Electron affinity, band gap and ionisation energy computed for films with (11-20) faces

For 15 films with (11-20) faces, the table gives the electron affinity, band gap and ionisation energy as calculated in SIESTA 5.4.2 at the optB88-vdW level. All structures had been relaxed beforehand with PBEsol.

\begin{tabular}{lrrrrr}
\hline
crystal & crystal structure & film & electron affinity (eV) & band gap (eV) & ionisation energy (eV) \\
\hline
YAlO3(11-20) & R-3c & 10.5 Å & 2.513 & 4.188 & 6.701 \\
AlInO3(11-20) & R3c & 5.2 Å & 5.011 & 1.669 & 6.680 \\
LiGaO2(11-20) & R-3m & 8.7 Å & 3.533 & 2.605 & 6.138 \\
GaBP2(11-20) & P3m1 & 3.5 Å & 4.282 & 1.260 & 5.543 \\
ZnSiN2(11-20) & R3m & 9.2 Å & 4.176 & 1.307 & 5.484 \\
GaP(11-20) & wurtzite & 11.5 Å & 3.971 & 1.489 & 5.460 \\
Al2GaAs3(11-20) & P3m1 & 8.0 Å & 4.158 & 1.196 & 5.354 \\
AlBN2(11-20) & – & 9 Å, Al at the surface & 2.578 & 2.756 & 5.333 \\
InAgO2(11-20) & R-3m & 4.9 Å & 4.606 & 0.688 & 5.295 \\
Ga2InAs3(11-20) & P3m1 & 4.1 Å & 3.609 & 1.617 & 5.226 \\
GaIn2As3(11-20) & P3m1 & 6.3 Å & 4.609 & 0.450 & 5.059 \\
TlBiTeSe(11-20) & R3m & 4.4 Å & 3.606 & 1.267 & 4.873 \\
Pb2SeS(11-20) & P3m1 & 4.2 Å & 3.558 & 1.293 & 4.851 \\
GeTe(11-20) & R3m & 8.3 Å & 4.012 & 0.642 & 4.655 \\
SrZrBi2(11-20) & R-3m & 4.3 Å & 3.257 & 0.787 & 4.044 \\
\hline
\end{tabular}

Of all entries, YAlO3(11-20) has the highest ionisation energy (6.701 eV) and SrZrBi2(11-20) the lowest ionisation energy (4.044 eV). Compared pair by pair, the crystal whose ionisation energy is higher usually has the larger band gap too. GaBP2(11-20) and Ga2InAs3(11-20) run counter to this tendency. The ionisation energy of GaBP2(11-20) (5.543 eV) exceeds that of Ga2InAs3(11-20) (5.226 eV), whereas the band gap of GaBP2(11-20) (1.260 eV) is smaller than that of Ga2InAs3(11-20) (1.617 eV). The same happens with InAgO2(11-20) and Pb2SeS(11-20): InAgO2(11-20) has the higher ionisation energy, 5.295 eV versus 4.851 eV, while its band gap, 0.688 eV, is smaller than that of Pb2SeS(11-20), 1.293 eV. For the 4 entries that contain oxygen, the mean ionisation energy comes to 6.204 eV. The other entries average 5.080 eV. Al2GaAs3(11-20) and AlBN2(11-20) have nearly the same ionisation energy, 5.354 eV and 5.333 eV, but clearly different band gaps: 1.196 eV and 2.756 eV.